### Crystals of space group Ibam compared by band gap, mean nearest-neighbour distance, lattice parameter c and lattice parameter b

We calculated the band gap, mean nearest-neighbour distance, lattice parameter c and lattice parameter b of 10 crystals of space group Ibam with r2SCAN+D3(BJ), running the calculations in VASP. The table gathers the results.

```
crystal  band gap (eV)  mean nearest-neighbour distance (Å)   c (Å)  b (Å)
BeCl2            7.078                                 2.03  5.2012   9.69
SiS2             3.142                                 2.13  5.5124   9.58
BeBr2            5.947                                 2.19  5.5265  10.40
GeS2             2.224                                 2.23  5.8498   8.90
SiSe2            2.056                                 2.28  5.8369   9.67
GeSe2            1.188                                 2.37  6.1318   9.17
SnS2             2.484                                 2.42  6.4416   8.65
BeI2             4.273                                 2.42  6.0253  11.39
SiTe2            0.416                                 2.52  6.4365   9.55
SnSe2            1.589                                 2.55  6.6512   9.31
```

As a rough rule, crystals with a larger mean nearest-neighbour distance also tend to have a larger lattice parameter c. The trend breaks for SiSe2 and GeS2: SiSe2 has a larger mean nearest-neighbour distance (2.28 Å, against 2.23 Å for GeS2), but the lattice parameter c of SiSe2 is smaller, at 5.8369 Å against 5.8498 Å. In SiS2 5.5124 Å, GeS2 5.8498 Å, SnS2 6.4416 Å, a single element is replaced by the next one down its group each time, and the lattice parameter c goes up with each replacement.